## Results for point defects in crystals that contain oxygen: change in volume per atom and distance to the site's neighbours

We calculate the change in volume per atom and distance to the site's neighbours of 9 point defects in crystals that contain oxygen with rigid-ion Morse in LAMMPS, and the table below gives the results.

```
crystal,crystal structure,defect,change in volume (%),mean distance to neighbours (Å)
CaAl2O4,P2_1/m,"Sr-doped, cell of 28 atoms",2.05,2.5061
NiO,rock salt,"Zn-doped, cell of 32 atoms",-0.09,2.0896
ZnO,wurtzite,"Co-doped, cell of 48 atoms",0.12,1.9812
TiMnO3,R3c,"Mg-doped, cell of 40 atoms",-0.54,2.2107
SnO2,I4_1/amd,"Ti-doped, cell of 30 atoms",-1.40,1.9815
MgO,rock salt,"Sr-doped, cell of 54 atoms",3.02,2.3099
SrTiO3,cubic perovskite,"Mg-doped, cell of 35 atoms",-1.10,2.7368
Al2SiO5,P-1,"Ge-doped, cell of 32 atoms",1.56,1.7003
SrZrO3,Pnma,"Ba-doped, cell of 40 atoms",0.95,2.8318
```

In this table, distance to the site's neighbours and change in volume per atom show no clear relation. Of all entries, Sr-doped MgO shows the largest change in volume per atom (3.02 %) and Ti-doped SnO2 the smallest change in volume per atom (-1.40 %).